**Maximum atomic spin moment and gap between filled and empty levels of point defects in crystals that contain oxygen**

Here are the maximum atomic spin moment and gap between filled and empty levels for 9 point defects in crystals that contain oxygen. All values were calculated with HSE06, using the unnamed code. Before these calculations, the structures had been relaxed with PBEsol.

<table>
<tr><th>crystal</th><th>crystal structure</th><th>defect</th><th>max. spin moment of an atom (μB)</th><th>gap between filled and empty levels (eV)</th></tr>
<tr><td>ScAl3O6</td><td>R3</td><td>N-doped, cell of 40 atoms</td><td>0.6</td><td>3.033</td></tr>
<tr><td>LaN3O6</td><td>R3m</td><td>16.7% C</td><td>0.2</td><td>2.872</td></tr>
<tr><td>CdHClO</td><td>P6_3mc</td><td>H vacancy, cell of 31 atoms</td><td>0.8</td><td>2.464</td></tr>
<tr><td>ScTaO4</td><td>P2/c</td><td>C-doped, cell of 24 atoms</td><td>1.1</td><td>2.313</td></tr>
<tr><td>Zn2CdO3</td><td>P3m1</td><td>Zn vacancy (site 3 of 4), cell of 47 atoms</td><td>0.5</td><td>0.020</td></tr>
<tr><td>GaCuW2O8</td><td>P2</td><td>Cu-on-W antisite (6-fold site), cell of 24 atoms</td><td>1.1</td><td>0.000</td></tr>
<tr><td>MgPbO3</td><td>R3c</td><td>25% Ag</td><td>0.5</td><td>0.000</td></tr>
<tr><td>YBi2BrO4</td><td>P4/mmm</td><td>S-doped, cell of 32 atoms</td><td>0.6</td><td>0.000</td></tr>
<tr><td>LaGaO3</td><td>Imma</td><td>La vacancy, cell of 29 atoms</td><td>0.7</td><td>0.000</td></tr>
</table>

In this table, the maximum atomic spin moment and the gap between filled and empty levels are not related in any clear way.